# Calculated bulk modulus, density and mean nearest-neighbour distance for crystals of space group P4/mmm that contain phosphorus

These 17 crystals of space group P4/mmm that contain phosphorus are listed with their bulk modulus, density and mean nearest-neighbour distance, which we calculated with PET-OMAD-S in UPET. The formula alone gives the mean atomic mass. It does not depend on the calculations.

| crystal | bulk modulus (GPa) | mean atomic mass (u) | density (g/cm³) | mean nearest-neighbour distance (Å) |
|---|---|---|---|---|
| Ba2InPO6 | 122.6 | 52 | 6.53 | 2.0474 |
| Cu6AsP | 137.0 | 61 | 8.36 | 2.5376 |
| Mg2CdPCl3 | 58.0 | 43 | 3.38 | 2.5785 |
| Ca2YPC | 62.3 | 42 | 3.25 | 2.5789 |
| Sc2AsP | 90.3 | 49 | 4.28 | 2.6675 |
| TaAsP | 160.3 | 96 | 10.46 | 2.6712 |
| Mg2GePBr3 | 50.4 | 56 | 4.07 | 2.7000 |
| Y2PS | 94.3 | 60 | 4.72 | 2.7648 |
| Sc2SbP | 85.5 | 61 | 4.70 | 2.7773 |
| Mg2CdPI2Cl | 54.0 | 69 | 4.43 | 2.8078 |
| Sn2AsP | 74.3 | 86 | 6.44 | 2.8079 |
| Mg2PbPBr3 | 42.7 | 75 | 4.80 | 2.8282 |
| Ag6AsP | 110.2 | 94 | 9.44 | 2.8396 |
| Y2SbP | 74.6 | 83 | 5.38 | 2.9423 |
| La2PSe | 67.7 | 97 | 5.93 | 2.9982 |
| La2AsP | 76.2 | 96 | 5.68 | 3.0378 |
| La2PTe | 66.0 | 109 | 6.07 | 3.0989 |

A higher bulk modulus usually comes with a higher density here, with some exceptions. Take Sc2AsP and La2PTe: the bulk modulus is higher for Sc2AsP (90.3 GPa against 66.0 GPa), but the density is lower (4.28 g/cm³ against 6.07 g/cm³).